Point defects in crystals that contain selenium: maximum shift of a host atom and outward shift of the neighbours

The values below are calculated, not measured. They give the maximum shift of a host atom and outward shift of the neighbours of 10 point defects in crystals that contain selenium, from MACE-MPA-0 runs in MACE.

| crystal | crystal structure | defect | max. shift of a host atom (Å) | mean outward shift of neighbours (Å) |
|---|---|---|---|---|
| MgZnSeS | P3m1 | Se-on-S antisite (site 3 of 3), cell of 48 atoms | 0.083 | 0.08 |
| InCuSiSe4 | I-4 | In-on-Cu antisite, cell of 35 atoms | 0.242 | 0.23 |
| Cu3SbSe4 | Pmn2_1 | Cu vacancy (site 2 of 2), cell of 31 atoms | 0.112 | -0.04 |
| Rh3Pb2Se2 | R-3m | Se vacancy, cell of 27 atoms | 0.181 | -0.03 |
| LaCuSeO | P4/nmm | La vacancy, cell of 31 atoms | 0.252 | 0.25 |
| Al2GaInSe6 | R3 | Ga-on-Al antisite (site 2 of 2), cell of 40 atoms | 0.043 | 0.04 |
| FeSe2 | Pnnm | Se-on-Fe antisite, cell of 24 atoms | 0.274 | 0.24 |
| SnSe | rock salt | Sn-on-Se antisite, cell of 32 atoms | 0.008 | 0.01 |
| Mg4Se3S | Pm | S vacancy, cell of 31 atoms | 0.397 | -0.32 |
| Ge2Sn4Te5Se | P3m1 | Sn vacancy (site 4 of 4), cell of 35 atoms | 0.227 | 0.02 |

The outward shift of the neighbours does not follow the maximum shift of a host atom in any clear way here. The outward shift of the neighbours ranges from -0.32 Å for the S vacancy in Mg4Se3S to 0.25 Å for the La vacancy in LaCuSeO.